The transverse speed of sound and Young's modulus of crystals that contain oxygen

The table lists the transverse speed of sound and Young's modulus of 12 crystals that contain oxygen. All values were calculated with SevenNet-l3i5 in SevenNet.

| crystal | transverse speed of sound (km/s) | Young's modulus (GPa) |
|---|---|---|
| In2CdSnO6 (P-6m2) | 2.0 | 75 |
| ZnCd4O5 (R-3m) | 2.2 | 103 |
| MgGeO2 (R-3m) | 3.5 | 156 |
| LaSbO4 (Cmc2_1) | 3.1 | 158 |
| ScAlGaInO6 (Cm) | 3.6 | 164 |
| LaTaSi2O8 (I-4m2) | 3.3 | 165 |
| Ba2TaCoO6 (P4/mmm) | 3.0 | 170 |
| Hf3WO8 (Immm) | 2.7 | 181 |
| KLaZr2O6 (P4/mmm) | 3.9 | 199 |
| W3SeO12 (R-3) | 3.8 | 203 |
| Ca3Hf4SnO12 (Im-3) | 3.4 | 214 |
| BaGeO3 (cubic perovskite) | 3.9 | 244 |

The table shows a link between the two properties. A higher transverse speed of sound mostly comes with a higher Young's modulus. MgGeO2 and Hf3WO8 go against this tendency. The transverse speed of sound of MgGeO2 is higher, 3.5 km/s against 2.7 km/s. Yet its Young's modulus is lower, 156 GPa against 181 GPa. The Young's modulus of BaGeO3 is 244 GPa, the highest in the table. The Young's modulus of In2CdSnO6 is 75 GPa, the lowest.